For 17 films that contain oxygen we ran HSE06@PBE calculations in GPAW 26.7.0. The table shows the resulting band gap and ionisation energy. We did not relax the structures with the same method. They had already been relaxed with r2SCAN.

```
crystal        crystal structure    film  band gap (eV)  ionisation energy (eV)
BeO(001)                P4_2/mnm  10.8 Å           7.11                    8.32
Nb2O5(010)                  Pmmn  19.5 Å           3.16                    7.00
In2O3(0001)                 R-3c  12.3 Å           2.68                    7.35
Al2O3(11-20)                 R3m   6.0 Å           5.85                    7.98
GeSnO4(100)              P-42_1m   4.6 Å           4.30                    9.75
NaLaO2(11-20)               R-3m   5.4 Å           3.11                    4.44
Zn3SO2(110)               Cmc2_1  10.2 Å           3.17                    7.52
GaAgO2(11-20)               R-3m   6.0 Å           2.08                    6.38
SiGeO4(001)              P-42_1m  11.2 Å           2.93                    7.74
Cs2O(11-20)                 R-3m  14.4 Å           2.07                    3.27
Ta2O5(010)                  Pmmn  13.0 Å           2.89                    6.81
GaInO3(11-20)                R3c   5.3 Å           2.76                    7.97
YNbO4(010)                  C2/c  10.9 Å           5.53                    8.32
NaSbO3(100)                 Pnma  11.0 Å           2.49                    7.56
Bi2SeO2(101)              I4/mmm   7.4 Å           2.60                    5.35
SiO2(100)                 rutile   8.4 Å           6.74                   10.01
RbO(100)                    Immm   4.2 Å           2.36                    3.19
```

Crystals with a larger band gap tend to have a higher ionisation energy as well, though not in every case. An example that breaks the pattern: NaLaO2(11-20) (band gap 3.11 eV, ionisation energy 4.44 eV) and NaSbO3(100) (band gap 2.49 eV, ionisation energy 7.56 eV). Although the band gap of NaLaO2(11-20) is larger, its ionisation energy is lower. The band gap ranges from 2.07 eV for Cs2O(11-20) up to 7.11 eV for BeO(001).